# Lattice parameter a and density across crystals of the NiAs type

This brief covers 7 crystals of the NiAs type. The lattice parameter a and density in the table come from my HISS calculations in the unnamed plane-wave code. I took the mean atomic mass from the formula, not from the calculations.

| crystal | mean atomic mass (u) | a (Å) | density (g/cm³) |
|---|---|---|---|
| TiSi | 38 | 2.8440 | 4.36 |
| TiS | 40 | 3.2035 | 4.65 |
| NbSe | 86 | 3.3936 | 8.25 |
| BeSe | 44 | 3.4929 | 5.01 |
| TiGe | 60 | 3.5927 | 5.68 |
| NbTe | 110 | 3.6314 | 8.75 |
| TiSn | 83 | 3.9060 | 6.32 |

For lattice parameter a, the range runs from 2.8440 Å for TiSi up to 3.9060 Å for TiSn. Where the mean atomic mass is higher, the lattice parameter a is usually larger too. NbSe and TiGe do not fit the tendency. With 86 u against 60 u, NbSe has the higher mean atomic mass, while its lattice parameter a of 3.3936 Å is smaller than the 3.5927 Å of TiGe. I see a steady rise of the lattice parameter a in the series TiSi 2.8440 Å, TiGe 3.5927 Å, TiSn 3.9060 Å, where one element moves down its group.